Minimum optical phonon frequency, maximum zone-centre phonon frequency without LO shift and Young's modulus of crystals of space group Fm-3m

The minimum optical phonon frequency, maximum zone-centre phonon frequency without LO shift and Young's modulus shown for the following 18 crystals of space group Fm-3m were obtained by calculation, with PBE as the method and CP2K 2026.2 as the code.

| crystal | min. optical phonon at Γ (cm⁻¹) | max. phonon at Γ, no LO shift (cm⁻¹) | Young's modulus (GPa) |
|---|---|---|---|
| LaNi2PbS6 | −146 | 368.89 | 37.5 |
| ScPb2SbO6 | −143 | 732.18 | 175.6 |
| TiSnPb2O6 | −128 | 743.89 | 161.5 |
| Ba2HfTiS6 | −86 | 434.66 | 61.9 |
| Ba2HfPbO6 | −48 | 709.51 | 199.8 |
| Sr6BiPN2 | −44 | 389.76 | 90.8 |
| Sr6BiAsN2 | −32 | 383.03 | 89.7 |
| Ba2TiPbO6 | −32 | 678.11 | 198.0 |
| Sr6SnPbO2 | 25 | 301.94 | 80.7 |
| Sr6BiSbN2 | 33 | 368.23 | 88.4 |
| Rb2WCl6 | 44 | 336.04 | 14.2 |
| Cs2AgAsCl6 | 48 | 246.57 | 26.2 |
| Li6HgCl8 | 58 | 389.57 | 37.5 |
| NiW3 | 100 | 189.10 | 138.2 |
| K2NbSbO6 | 117 | 793.91 | 263.0 |
| K2TaSbO6 | 124 | 811.85 | 273.7 |
| Ba2TiTaO6 | 129 | 693.71 | 249.4 |
| Li3Bi | 161 | 317.33 | 50.9 |

As a rule, the maximum zone-centre phonon frequency without LO shift is higher where the Young's modulus is higher, though the trend is not strict. One exception is NiW3. Its Young's modulus of 138.2 GPa is higher than the 37.5 GPa of Li6HgCl8, but its maximum zone-centre phonon frequency without LO shift, 189.10 cm⁻¹, is lower than that of Li6HgCl8, 389.57 cm⁻¹. Replacing one element by the next in its group lowers the maximum zone-centre phonon frequency without LO shift every time in this series: Sr6BiPN2 389.76 cm⁻¹, Sr6BiAsN2 383.03 cm⁻¹, Sr6BiSbN2 368.23 cm⁻¹. A negative entry among these phonon frequencies marks an imaginary frequency. Where one appears, the structure is not stable in the form shown.